The maximum gap near the Fermi level and change in volume per atom of point defects in crystals that contain gallium

Listed below are 9 point defects in crystals that contain gallium together with their maximum gap near the Fermi level and change in volume per atom, as calculated in the unnamed code at the r2SCAN+rVV10 level.

| crystal | crystal structure | defect | max. gap near the Fermi level (eV) | change in volume (%) |
|---|---|---|---|---|
| GaAgO2 | Pna2_1 | Al-doped, cell of 32 atoms | 0.7 | −0.75 |
| GaSb | zinc blende | Li-doped, cell of 32 atoms | 0.6 | −0.45 |
| Ga3InP4 | Amm2 | Cd-doped, cell of 32 atoms | 1.3 | −0.30 |
| AlGa5N6 | P3m1 | Ge-doped, cell of 48 atoms | 2.4 | 0.77 |
| GaCdSbS | R3m | Hg-doped, cell of 28 atoms | 0.2 | 1.10 |
| Ga2S3 | P6_1 | In-doped, cell of 30 atoms | 2.2 | 1.92 |
| GaN | zinc blende | As-doped, cell of 32 atoms | 1.4 | 2.18 |
| GaAlN2 | P3m1 | Si-doped, cell of 48 atoms | 0.3 | 3.36 |
| ZnGa2O4 | spinel | Pb-doped, cell of 28 atoms | 1.8 | 5.11 |

Sorting the crystals by maximum gap near the Fermi level does not bring any clear order to the change in volume per atom. The maximum gap near the Fermi level ranges from 0.2 eV for Hg-doped GaCdSbS up to 2.4 eV for Ge-doped AlGa5N6.